Calculations with GPAW 26.7.0 at the PBE level yielded the ionisation energy and band gap reported below for 10 films that contain oxygen. Prior to these calculations, all structures were relaxed with r2SCAN.

| crystal | crystal structure | film | ionisation energy (eV) | band gap (eV) |
|---|---|---|---|---|
| ScTaO4(100) | I-4m2 | 3.9 Å | 7.3 | 4.06 |
| TiO2(10-11) | P6_222 | 7.8 Å | 7.8 | 3.31 |
| YVO4(001) | I4_1/a | 11.1 Å | 7.2 | 2.62 |
| HfO2(100) | P4_2/nmc | 5.3 Å | 4.7 | 2.58 |
| GeO2(101) | rutile | 9.7 Å | 7.1 | 1.76 |
| SnSiO4(010) | Cmmm | 6.4 Å | 7.3 | 1.73 |
| SrBiIO2(100) | Cmcm | 11.7 Å | 5.8 | 1.47 |
| Ag4WO4(001) | I4/mmm | 9.7 Å | 5.2 | 1.41 |
| SnO2(100) | Pbcn | 7.1 Å | 7.8 | 1.32 |
| ZrGeO4(010) | Cmmm | 13.4 Å | 7.3 | 1.29 |

Comparing the band gap with the ionisation energy, we find no clear trend in this table. With band gaps of 2.62 eV and 2.58 eV, YVO4(001) and HfO2(100) are nearly alike in this respect, whereas their ionisation energies, 7.2 eV and 4.7 eV, are clearly not.